Survey of minimum direct gaps across crystals of space group P-4m2

The minimum direct gaps tabulated here were calculated for 8 crystals of space group P-4m2. The calculations used LDA (VWN) and were run in FLEUR. Each structure had already been relaxed with r2SCAN, and these calculations were performed on the resulting geometries. Mean atomic masses are included for reference. They are fixed by the composition and do not come from the calculations.

| crystal | minimum direct gap (eV) | mean atomic mass (u) |
|---|---|---|
| Be4Te3Se | 1.82 | 62 |
| B2AsP | 1.32 | 32 |
| AlInP2 | 1.28 | 51 |
| B2SbP | 0.72 | 44 |
| GaInP2 | 0.72 | 62 |
| GaBAs2 | 0.63 | 58 |
| Cd2SeS | 0.49 | 84 |
| B2PN | 0.48 | 17 |

The largest minimum direct gap in the table belongs to Be4Te3Se (1.82 eV). The smallest minimum direct gap belongs to B2PN (0.48 eV). There is no evident trend linking the minimum direct gap to the mean atomic mass across these entries.